## The minimum direct gaps of crystals that contain oxygen

GPAW was used with PW91 to calculate the minimum direct gaps of 12 crystals that contain oxygen. The table gives the results. The crystal structures were relaxed beforehand with LDA. Mean atomic mass depends only on the formula. It is not a result of the calculations.

```
crystal                    mean atomic mass (u)  minimum direct gap (eV)
ZrHfO4 (P-4m2)                               56                     4.43
Li8TiO6 (P6_3cm)                             13                     4.35
Sc2ZnSiO6 (I4/m)                             28                     2.24
ZnSnO3 (C2/m)                                46                     1.07
SiTe2O6 (P2_1/c)                             42                     3.71
Sr2CdWO6 (I4/m)                              57                     3.10
LaInO3 (P3m1)                                60                     1.82
LaLuO3 (P3m1)                                72                     4.39
Sr2MgWO6 (I4/m)                              48                     3.14
LaAlO3 (P3m1)                                43                     2.89
LaScO3 (P3m1)                                46                     3.92
ScAlO3 (cubic perovskite)                    24                     2.31
```

In minimum direct gap, ZrHfO4 leads the table with 4.43 eV. ZnSnO3 comes last with 1.07 eV. Knowing the mean atomic mass of a crystal in this table says little about its minimum direct gap.